For 18 carbon vacancies in crystals that contain carbon, the table gives the density of states near the Fermi level and defect formation energy as calculated with PBEsol in Quantum ESPRESSO.

```
crystal    crystal structure                                                    defect  DOS within 0.4 eV of the Fermi level (states/eV per atom)  defect formation energy (eV)
Zr2CN                 P4/mmm                               C vacancy, cell of 31 atoms                                                        0.3                          1.20
ZrTaC2                  R-3m                               C vacancy, cell of 27 atoms                                                        0.3                          0.78
Sc2CO                   R-3m                               C vacancy, cell of 27 atoms                                                        0.2                          0.84
V4C3N                  Pm-3m                               C vacancy, cell of 31 atoms                                                        0.6                         -0.37
Zr4CN                   Cmmm                               C vacancy, cell of 23 atoms                                                        0.7                          2.46
TiSiGeC                 P3m1                               C vacancy, cell of 35 atoms                                                        0.3                          0.46
Si4GeC                  P3m1                               C vacancy, cell of 23 atoms                                                        0.2                         -1.17
ZrTa7C8               I4/mmm                 C vacancy (site 3 of 4), cell of 31 atoms                                                        0.3                          0.77
HfTaNbC3                Imm2                 C vacancy (site 2 of 3), cell of 29 atoms                                                        0.3                          0.78
TaNb2CN2                Immm                               C vacancy, cell of 29 atoms                                                        0.4                          0.54
ZrHfAl4C5                R3m                 C vacancy (site 5 of 5), cell of 32 atoms                                                        0.1                          0.27
Si2Ge5C5                  Pm                 C vacancy (site 5 of 5), cell of 23 atoms                                                        0.2                          0.67
TaSiC2                  P3m1                 C vacancy (site 2 of 6), cell of 35 atoms                                                        0.3                          0.65
Zr3TiC4                Pm-3m                C vacancy (next to 6 Zr), cell of 31 atoms                                                        0.2                          1.18
Ti5Al2C3                R-3m                 C vacancy (site 1 of 2), cell of 39 atoms                                                        0.4                          2.40
ZrTa2C3                P-3m1                C vacancy (next to 6 Ta), cell of 23 atoms                                                        0.3                          0.79
Si6GeC5                   Cm                 C vacancy (site 1 of 5), cell of 23 atoms                                                        0.1                          1.00
TaNbVC3                 C2/m  C vacancy (next to 2 Nb, 1 Ta and 3 V), cell of 23 atoms                                                        0.4                         -0.10
```

In this table, the density of states near the Fermi level and the defect formation energy show no clear connection. The 3 crystals that contain titanium have a mean defect formation energy of 1.35 eV, the others one of 0.61 eV.

Energies are for neutral defects whose atoms are exchanged with the pure elements.